We calculated the Young's modulus and elastic constant C13 of 14 crystals that contain oxygen with MACE-MPA-0. The calculations were run in MACE. The results are in the table.

| crystal | structure | Young's modulus (GPa) | C13 (GPa) |
|---|---|---|---|
| HfHgO3 | R32 | 68 | -14.2 |
| SiO2 | I-42d | 64 | 14.1 |
| SrAgO2 | P4/mmm | 105 | 20.6 |
| Ca4BiSbO | I4mm | 76 | 23.6 |
| BaNb2O6 | P-31m | 91 | 39.4 |
| InAsO3 | R3m | 66 | 41.7 |
| CdCu2GeO4 | P-3m1 | 74 | 86.3 |
| ZrNbSnO6 | P3m1 | 179 | 109.7 |
| ScGaO3 | R32 | 200 | 112.0 |
| ScRuBi2O6 | P4/mmm | 149 | 113.3 |
| Ca2TiRuO6 | P4/mmm | 182 | 119.7 |
| Mn3Cd2O5 | I4/mmm | 143 | 122.2 |
| LiCuPt2O6 | R32 | 130 | 122.8 |
| LaHf2AgO6 | P4/mmm | 200 | 127.8 |

The elastic constant C13 is highest for LaHf2AgO6, at 127.8 GPa. It is lowest for HfHgO3, at -14.2 GPa. Crystals with a higher elastic constant C13 mostly have a higher Young's modulus as well. This is a trend, not a strict rule. Compare LiCuPt2O6 with ScGaO3. The elastic constant C13 is higher for LiCuPt2O6 (122.8 GPa) than for ScGaO3 (112.0 GPa). But the Young's modulus of LiCuPt2O6 (130 GPa) is lower than that of ScGaO3 (200 GPa).

Calculations of this kind do not tell us if each crystal can be made. Some of these crystals are only known on paper.